Point defects in crystals that contain copper compared by change in volume per atom and distance to the site's neighbours

The table lists the change in volume per atom and distance to the site's neighbours of 12 point defects in crystals that contain copper, calculated with PBE in VASP 6.6.1.

| crystal | crystal structure | defect | change in volume (%) | mean distance to neighbours (Å) |
|---|---|---|---|---|
| CuAu2Sn3 | P-31m | 25% Ga | 1.252 | 2.8541 |
| CaCuP | P6_3/mmc | 12.5% Cd | 3.166 | 2.4937 |
| CrCuS2 | R3m | Br-doped, cell of 28 atoms | 1.970 | 2.8500 |
| Cu3Sn2Bi | P-3m1 | 25% As | -2.427 | 2.7160 |
| Al4CuPt3 | R3 | 25% Cd | 5.915 | 2.7469 |
| CuSe2 | Pnnm | 12.5% S | -1.956 | 2.4197 |
| GaCuPCl | I2_12_12_1 | 12.5% Si | 4.619 | 2.1814 |
| GaInCu2O4 | Pnnm | 12.5% Cl | 6.164 | 2.5810 |
| Co3Cu | P-6m2 | 8.33% Ni | 0.077 | 2.4788 |
| Hf2Cu | I4/mmm | Sc-doped, cell of 27 atoms | 0.041 | 3.0450 |
| CeCu2SiGe | I4mm | 25% Ni | -2.043 | 2.3754 |
| Sr2CuO3 | Immm | 25% Y | -1.305 | 2.5036 |

No crystal in the table exceeds the change in volume per atom of GaInCu2O4 with 12.5% Cl, which is 6.164 %, and none falls below that of Cu3Sn2Bi with 25% As, which is -2.427 %. In this set of crystals, change in volume per atom and distance to the site's neighbours appear to be unrelated.